# Crystals of space group Fm-3m: mean nearest-neighbour distance, band gap and density

The mean nearest-neighbour distance, band gap and density shown here for 14 crystals of space group Fm-3m were not measured but calculated, with LAK as implemented in VASP.

| crystal | mean nearest-neighbour distance (Å) | band gap (eV) | density (g/cm³) |
|---|---|---|---|
| RbK2SbCl6 | 2.96 | 3.58 | 2.3 |
| SrCaTi2O6 | 2.12 | 2.46 | 4.4 |
| Ba2HfTiO6 | 2.20 | 2.93 | 7.1 |
| Ni3Sn | 2.58 | 0.00 | 9.3 |
| Ba2CoMoO6 | 2.15 | 0.00 | 6.5 |
| Sr2RuBiO6 | 2.20 | 0.71 | 6.4 |
| La2YAlO6 | 2.11 | 3.36 | 6.1 |
| Rh7Sn | 2.78 | 0.00 | 11.5 |
| Ba2ScTaO6 | 2.21 | 3.76 | 6.9 |
| Rb2NiF6 | 2.06 | 2.70 | 3.9 |
| Ta3Mo | 2.87 | 0.00 | 14.6 |
| AlW3 | 2.74 | 0.00 | 15.2 |
| CrMo3 | 2.71 | 0.00 | 9.2 |
| Cs3Bi | 4.12 | 0.42 | 4.7 |

The density and the band gap tended to move in opposite directions: where the density was higher, the band gap was usually smaller. A comparison of Ba2ScTaO6 and SrCaTi2O6 gave a contrary result: Ba2ScTaO6 had a higher density (6.9 g/cm³, against 4.4 g/cm³ for SrCaTi2O6), but its band gap was larger (3.76 eV, against 2.46 eV). Averaged over the 3 crystals that contain molybdenum, the band gap was 0.00 eV, compared with 1.81 eV for the remaining crystals.